### Elastic constant C12, elastic constant C13 and elastic constant C44, crystals of space group P6_3/mmc

This table gives 11 crystals of space group P6_3/mmc with their elastic constant C12, elastic constant C13 and elastic constant C44, calculated in MACE with MACE-MPA-0.

```
crystal,C12 (GPa),C13 (GPa),C44 (GPa)
Cs3CuO,7.0,5.5,5
LiAgO,344.7,60.6,9
MnBeN2,440.8,104.5,13
Li9Sn4,20.7,3.6,14
RbGaTe2,21.9,15.0,15
ScInSe3,68.8,24.6,19
Li2GeC,67.0,-5.1,19
CoCuSn,130.5,57.3,28
MnFeSi,113.0,44.7,37
PdRuGe,283.1,177.2,51
Nb3AlC2,142.6,146.0,128
```

A higher elastic constant C12 generally goes with a higher elastic constant C13 here, though not in every case. Compare LiAgO and Nb3AlC2. LiAgO has a higher elastic constant C12 (344.7 GPa vs 142.6 GPa), but its elastic constant C13 is lower: 60.6 GPa vs 146.0 GPa. Elastic constant C12 spans from 7.0 GPa for Cs3CuO to 440.8 GPa for MnBeN2.